Using the unnamed code with r2SCAN, distance to the site's neighbours and density of states near the Fermi level were computed for 7 point defects in crystals that contain indium, and these values make up the table below.

| crystal | crystal structure | defect | mean distance to neighbours (Å) | DOS within 0.4 eV of the Fermi level (states/eV per atom) |
|---|---|---|---|---|
| In2CO | P3m1 | Cl-doped, cell of 36 atoms | 2.694 | 0.1 |
| Ti2InC | P6_3/mmc | Mg-doped, cell of 32 atoms | 3.089 | 0.4 |
| La2GaIn | P4/mmm | Zn-doped, cell of 32 atoms | 3.290 | 0.6 |
| In3Sb2P | P3m1 | 12.5% Ge | 2.616 | 0.1 |
| BaIn9Ir2 | P6/mmm | Fe-doped, cell of 24 atoms | 2.734 | 0.2 |
| AlIn | P4/mmm | Zn-doped, cell of 32 atoms | 2.998 | 0.4 |
| Ti2In5 | P4/mbm | 12.5% Zr | 3.057 | 0.6 |

As a rule, though not without exceptions, a larger distance to the site's neighbours goes together with a higher density of states near the Fermi level in this table. Mg-doped Ti2InC runs against this trend. Its distance to the site's neighbours is larger than that of Ti2In5 with 12.5% Zr (3.089 Å against 3.057 Å), yet its density of states near the Fermi level is lower (0.4 states/eV per atom against 0.6 states/eV per atom). At the top of the range stands Zn-doped La2GaIn, with a distance to the site's neighbours of 3.290 Å. At the bottom stands In3Sb2P with 12.5% Ge, with 2.616 Å.